Calculated maximum atomic spin moment and maximum gap near the Fermi level for hydrogen interstitials

We calculate the maximum atomic spin moment and maximum gap near the Fermi level of 12 hydrogen interstitials with HSE06@PBE, running GPAW, and collect the results in this table. The crystal structures come from an earlier relaxation with PBE.

| crystal | crystal structure | defect | max. spin moment of an atom (μB) | max. gap near the Fermi level (eV) |
|---|---|---|---|---|
| ZrO2 | fluorite | H interstitial, cell of 25 atoms | 0.21 | 2.9 |
| Ge3Sn3N8 | P-6 | H interstitial, cell of 29 atoms | 0.24 | 1.6 |
| Al5GaN6 | R3 | H interstitial, cell of 49 atoms | 0.20 | 3.4 |
| TaNbO5 | Pm | H interstitial, cell of 29 atoms | 0.26 | 3.4 |
| YTaO4 | P2/c | H interstitial, cell of 25 atoms | 0.42 | 4.5 |
| GeC | wurtzite | H interstitial, cell of 49 atoms | 0.16 | 1.7 |
| CsHgF3 | P4/mmm | H interstitial, +2% biaxial strain in the (001) plane, cell of 31 atoms | 0.25 | 2.4 |
| Li6ZnO4 | P4_2/nmc | H interstitial, cell of 45 atoms | 0.16 | 3.8 |
| Mg2PbS3O12 | P6_3/m | H interstitial, cell of 37 atoms | 0.26 | 4.6 |
| Cs3Sb2Br9 | P-3m1 | H interstitial, cell of 29 atoms | 0.28 | 1.1 |
| BN | wurtzite | H interstitial, cell of 37 atoms | 0.15 | 3.1 |
| LaYO3 | Cm | H interstitial, cell of 31 atoms | 0.05 | 4.2 |

The H interstitial in Mg2PbS3O12 has the largest maximum gap near the Fermi level in the table, at 4.6 eV, and the H interstitial in Cs3Sb2Br9 has the smallest, at 1.1 eV. Across these crystals, the maximum gap near the Fermi level and the maximum atomic spin moment do not relate in any obvious pattern. Averaged over the 6 crystals that contain oxygen, the maximum gap near the Fermi level comes to 3.9 eV. The other crystals give a mean of 2.2 eV.